For 8 crystals of space group Fddd, we calculated the lattice parameter b, density and lattice parameter a with MACE-MPA-0+D3(BJ), using MACE 0.3.16. The results are collected in the table below. The column for the mean atomic mass is derived from the formula rather than from the calculations.

```
crystal,b (Å),mean atomic mass (u),density (g/cm³),a (Å)
Li2SO4,9.2224,15.7,2.597,5.61
Na2SO4,9.8281,20.3,2.651,5.88
Na2SeO4,10.1857,27.0,3.192,6.10
K3Ca2SbO6,9.8648,34.6,3.836,7.24
Au2SO4,11.5671,70.0,6.898,5.14
Hg2SiO4,10.9385,70.5,8.020,6.55
Hg2GeO4,10.9347,76.8,8.408,6.67
Rb2Pd3Se4,11.0082,89.6,5.716,6.31
```

Among these crystals, Hg2GeO4 has the highest density, 8.408 g/cm³, and Li2SO4 the lowest, 2.597 g/cm³. The density and the mean atomic mass broadly rise together: a higher density usually goes with a higher mean atomic mass. Hg2SiO4 runs against this trend. Its density is higher than that of Rb2Pd3Se4 (8.020 g/cm³ against 5.716 g/cm³), yet its mean atomic mass is lower (70.5 u against 89.6 u). That Rb2Pd3Se4 is less dense than Hg2SiO4 with heavier atoms is a consequence of the room its atoms take up. With volumes per atom of 26.02 Å³ and 14.59 Å³, respectively, the ratio of mass to volume per atom, which is the density, comes out lower for Rb2Pd3Se4.